The 16 crystals that contain tantalum in the following table were each treated with MACE-MPA-0 in MACE, and the table shows the calculated mean nearest-neighbour distance, bulk modulus, elastic constant C44 and elastic constant C33.

| crystal | structure | mean nearest-neighbour distance (Å) | bulk modulus (GPa) | C44 (GPa) | C33 (GPa) |
|---|---|---|---|---|---|
| TaNbTe8 | P422 | 2.8945 | 42 | 22.91 | 77.56 |
| TaPb2BiO6 | R-3 | 2.1681 | 101 | 41.52 | 160.04 |
| CaTaB4C4 | P4/m | 1.7217 | 206 | 23.19 | 214.00 |
| TaCo2Ag | P4/mmm | 2.6253 | 209 | 119.85 | 279.66 |
| Ba3Hf2TaO9 | P4/mmm | 2.2552 | 159 | 78.15 | 296.23 |
| HfTaNb2N4 | R-3m | 2.2129 | 321 | 144.62 | 346.71 |
| TaMo2 | CdI2 type | 2.7545 | 296 | 132.68 | 377.09 |
| HfTaVC2 | R3m | 2.1667 | 221 | 65.80 | 379.88 |
| Ta3RuC2 | P6_3/mmc | 2.2845 | 253 | 120.95 | 385.68 |
| Zr2HfTaN4 | P-6m2 | 2.2501 | 277 | 128.15 | 506.72 |
| TaIr2W | P4/mmm | 2.7633 | 317 | 141.99 | 515.71 |
| TaNbW3 | I4mm | 2.7725 | 307 | 85.65 | 520.38 |
| HfTa2MoC4 | R3m | 2.2289 | 344 | 229.95 | 563.08 |
| Ti2TaCN2 | P3m1 | 2.1791 | 277 | 28.08 | 623.87 |
| Ti4TaC5 | I4/mmm | 2.1572 | 291 | 189.35 | 634.67 |
| TiTaNbC3 | I4mm | 2.1932 | 323 | 179.02 | 668.29 |

- On the whole, the elastic constant C44 is higher where the bulk modulus is higher.
- The trend does not hold everywhere. Compare Ti2TaCN2 and TaCo2Ag, with a bulk modulus of 277 GPa and 209 GPa respectively. Although Ti2TaCN2 has the higher bulk modulus, its elastic constant C44 of 28.08 GPa is lower than the 119.85 GPa found for TaCo2Ag.
- A similar bulk modulus does not imply a similar elastic constant C44. For CaTaB4C4 and TaCo2Ag the bulk moduli are 206 GPa and 209 GPa, whereas the elastic constants C44 are 23.19 GPa and 119.85 GPa.

Whether all of these crystals can be made is not something this type of calculation can answer, and some exist only on paper.